Tabulated Debye temperature and elastic constant C11 for crystals of space group P-43m

Each of the 12 crystals of space group P-43m in the table has been treated with PET-OMAD-S in UPET 0.3.1, and the Debye temperature and elastic constant C11 given there are the results of these calculations.

| crystal | elastic Debye temperature (K) | C11 (GPa) |
|---|---|---|
| Ga3InP4 | 357 | 109 |
| Si3Sn5 | 240 | 73 |
| Mg3ZnSe4 | 233 | 62 |
| Al4As3P | 391 | 104 |
| Al4PN3 | 701 | 216 |
| GaIn3P4 | 303 | 96 |
| Si7Sn | 440 | 118 |
| Cs4SnTe4 | 94 | 19 |
| Ga4Sb3P | 264 | 81 |
| In4PN3 | 319 | 141 |
| SnC7 | 990 | 458 |
| Hg4TeSe3 | 141 | 57 |

- Of the crystals listed, SnC7 has the highest elastic constant C11, at 458 GPa, and Cs4SnTe4 the lowest, at 19 GPa.
- The table shows a general tendency for the elastic constant C11 to rise with the Debye temperature, even if individual crystals depart from it.
- The tendency is not without exceptions. Thus Al4As3P has a higher Debye temperature than In4PN3 (391 K against 319 K), yet its elastic constant C11 is lower: 104 GPa compared with 141 GPa.